Below are the formation energy, lattice parameter a, lattice parameter b and band gap of 7 crystals of space group Fmm2 that contain indium. They come from r2SCAN calculations in the unnamed code. Whether every crystal here can be made is not settled by these calculations. Some are hypothetical.

\begin{tabular}{lrrrr}
\hline
crystal & formation energy (eV/atom) & a (Å) & b (Å) & band gap (eV) \\
\hline
YScAl2In4N8 & -0.68 & 6.402 & 9.15 & 1.09 \\
AlGaIn2As2P2 & -0.46 & 8.133 & 8.18 & 1.19 \\
ZrHfIn3Au3 & -0.36 & 8.528 & 8.53 & 0.00 \\
GaIn3Sb2As2 & -0.29 & 8.779 & 8.83 & 0.00 \\
Ba4Mg2In2Si3Ge & -0.46 & 9.212 & 10.15 & 0.00 \\
Ba4Mg2In2SiGe3 & -0.54 & 9.261 & 10.15 & 0.00 \\
Li2La2GaIn11 & -0.36 & 9.299 & 9.36 & 0.00 \\
\hline
\end{tabular}

In most cases, a larger band gap goes with a smaller lattice parameter a. An exception is AlGaIn2As2P2. Its band gap of 1.19 eV is larger than the 1.09 eV of YScAl2In4N8. Its lattice parameter a of 8.133 Å is larger than the 6.402 Å of YScAl2In4N8. Li2La2GaIn11 has the largest lattice parameter a, 9.299 Å. YScAl2In4N8 has the smallest lattice parameter a, 6.402 Å.